### Mean nearest-neighbour distance and ionisation energy of films that contain silicon

We ran PBEsol calculations in VASP for 17 films that contain silicon. The table shows the resulting mean nearest-neighbour distance and ionisation energy.

| crystal | crystal structure | film | mean nearest-neighbour distance (Å) | ionisation energy (eV) |
|---|---|---|---|---|
| HfSiC2(11-20) | R3m | 4.9 Å | 1.92 | 3.763 |
| Mg2TiSiO6(100) | – | 10 Å, Ti at the surface | 1.82 | 6.869 |
| Si4PN3O2(110) | – | 9 Å, P at the surface | 1.71 | 5.817 |
| CdSiP2(11-20) | – | 8 Å, P at the surface | 2.27 | 5.168 |
| TiSiO4(100) | Cmmm | 6.2 Å | 1.75 | 7.825 |
| SiGePbC(11-20) | P3m1 | 3.8 Å | 2.02 | 4.762 |
| Sr2Si(110) | Pnma | 8.6 Å | 3.08 | 2.516 |
| Si3Cl(111) | – | 9 Å, H-capped, Cl at the surface | 2.21 | 5.628 |
| MgSiAs2(11-20) | – | 10 Å, As at the surface | 2.36 | 4.729 |
| CaMgSi(010) | Pnma | 11.0 Å | 2.78 | 3.471 |
| MgSiO3(100) | C2/m | 12.3 Å | 1.71 | 7.750 |
| TiSiC2(10-10) | P6_3mc | 11.2 Å | 1.90 | 4.925 |
| BeSiAs2(110) | I-42d | 11.3 Å | 2.26 | 5.163 |
| MgSiN2(100) | Pna2_1 | 10.6 Å | 1.78 | 4.828 |
| MoSi3C4(11-20) | P3m1 | 4.6 Å | 1.84 | 5.165 |
| SiO2(001) | rutile | 12.1 Å | 1.73 | 6.630 |
| Si5Se2O8(001) | – | 9 Å, Se at the surface | 1.68 | 6.477 |

Compare the mean nearest-neighbour distance and ionisation energy columns. Mostly, where the mean nearest-neighbour distance is larger, the ionisation energy is lower. Not all crystals follow it. Si3Cl(111) has a larger mean nearest-neighbour distance than MgSiN2(100), 2.21 Å versus 1.78 Å. Its ionisation energy, however, is higher: 5.628 eV versus 4.828 eV. Likewise, CdSiP2(11-20) does not follow the trend when set against HfSiC2(11-20). Its mean nearest-neighbour distance is larger (2.27 Å versus 1.92 Å). But its ionisation energy is higher (5.168 eV versus 3.763 eV).